## Calculated change in volume per atom and distance to the site's neighbours across point defects in crystals that contain zinc

MACE was used to compute the change in volume per atom and distance to the site's neighbours of 14 point defects in crystals that contain zinc with MACE-MPA-0. The table collects the results.

\begin{tabular}{lrrrr}
\hline
crystal & crystal structure & defect & change in volume (\%) & mean distance to neighbours (Å) \\
\hline
Zn5BeO6 & P31m & 6.67\% B & -3.841 & 1.5285 \\
ZnSnP2 & I-42d & Mo-doped, cell of 40 atoms & -1.130 & 2.3485 \\
MgZn4O5 & Cm & Al-doped, cell of 30 atoms & -0.649 & 1.8071 \\
ZnCu & CsCl type & 25\% Li & -0.599 & 2.5614 \\
MgZn2O3 & Cmc2\_1 & N-doped, cell of 24 atoms & -0.155 & 1.9421 \\
Zn5TeSe2S2 & I-4m2 & 10\% Al & -0.103 & 2.3136 \\
Zn2CdHgS4 & R3m & 25\% P & -0.092 & 2.4121 \\
ZnS & P6\_3mc & 12.5\% P & 0.194 & 2.3724 \\
Zn3Pt3Sn2 & Pmm2 & 8.33\% Al & 0.423 & 2.9196 \\
Cu2ZnSnSe4 & I-4 & Pd-doped, cell of 32 atoms & 0.497 & 2.5142 \\
MnZnS2 & Cm & Mg-doped, cell of 32 atoms & 1.059 & 2.4587 \\
ZnSiO3 & R32 & 25\% Al & 1.798 & 1.9421 \\
ZnSiN2 & R3m & S-doped, cell of 28 atoms & 3.929 & 2.1419 \\
ZnO & wurtzite & 12.5\% Te & 6.994 & 2.3220 \\
\hline
\end{tabular}

At the top for change in volume per atom stands ZnO with 12.5% Te, with 6.994 %. At the bottom stands Zn5BeO6 with 6.67% B, with -3.841 %. The distance to the site's neighbours and the change in volume per atom show no clear link in this table. Mo-doped ZnSnP2 and ZnO with 12.5% Te nearly match in distance to the site's neighbours (2.3485 Å and 2.3220 Å). Their change in volume per atom values, -1.130 % and 6.994 %, are far apart.